## Calculated values of effective hole mass and minimum direct gap across crystals that contain oxygen

The table below lists the calculated effective hole mass and minimum direct gap of 11 crystals that contain oxygen. All values were obtained with PBEsol in CP2K 2026.2. The calculations start from structures that had already been relaxed with r2SCAN.

| crystal | structure | hole mass (mₑ) | minimum direct gap (eV) |
|---|---|---|---|
| Mg2SiGeO6 | Cc | 3.667 | 3.767 |
| KScZr2O6 | Amm2 | 1.770 | 3.666 |
| LuAlO3 | R-3c | 0.965 | 3.218 |
| BaZrAl2O6 | I-42m | 0.946 | 2.975 |
| SiGeO4 | P2_1/c | 1.286 | 2.940 |
| LaGa2BiO6 | I-42m | 1.522 | 2.437 |
| WSnO5 | C2 | 3.144 | 2.389 |
| KYSn2O6 | Amm2 | 1.430 | 2.006 |
| SrTiAl2O6 | R32 | 1.304 | 1.950 |
| KScSn2O6 | Amm2 | 1.592 | 1.891 |
| LiWBiO6 | Imma | 3.249 | 1.695 |

The largest minimum direct gap in the table belongs to Mg2SiGeO6 (3.767 eV), and the smallest belongs to LiWBiO6 (1.695 eV). The data give no clear sign that the effective hole mass depends on the minimum direct gap in this set. The mean minimum direct gap is 2.095 eV among the 3 crystals that contain tin and 2.831 eV among the rest.